The table below lists the density and volume per atom of 12 crystals that contain sulfur, which we calculate with SevenNet-l3i5 in SevenNet. Unlike the other columns, the mean atomic mass needs no calculation. The formula gives it.

```
crystal,density (g/cm³),mean atomic mass (u),volume per atom (Å³)
Ni3S4 (Fd-3m),4.84,43.5,14.9
CrAgS2 (R3m),5.03,56.0,18.5
Cd3Hg3Te5S (Pmmm),7.97,134.1,27.9
Cu2SnS3 (Imm2),4.62,57.0,20.5
CuS (P6_3mc),4.50,47.8,17.6
CuS (rock salt),5.40,47.8,14.7
SrFePb2S6 (I-42m),4.69,75.0,26.5
ZrHfSn2S8 (C2/m),4.36,63.6,24.3
TiPbSO2 (P4/mmm),6.78,63.8,15.6
ZrPbS (P4/nmm),8.60,110.2,21.3
Zr2SN2 (Immm),4.60,48.5,17.5
CdHg3S4 (R3m),6.50,105.3,26.9
```

For Cd3Hg3Te5S the volume per atom is 27.9 Å³. No crystal in the table goes above that. For CuS (rock salt) it is 14.7 Å³, and none goes below. Now compare mean atomic mass and volume per atom. Crystals with a higher mean atomic mass mostly have a larger volume per atom as well. This is a tendency, not a strict rule. Not every pair follows the trend. For TiPbSO2 the mean atomic mass is 63.8 u and the volume per atom is 15.6 Å³. For CrAgS2 they are 56.0 u and 18.5 Å³. So TiPbSO2 has the higher mean atomic mass, but its volume per atom is smaller. The mean atomic mass of ZrHfSn2S8 is 63.6 u. That of TiPbSO2 is 63.8 u, almost the same. The volume per atom values are 24.3 Å³ and 15.6 Å³. These differ clearly.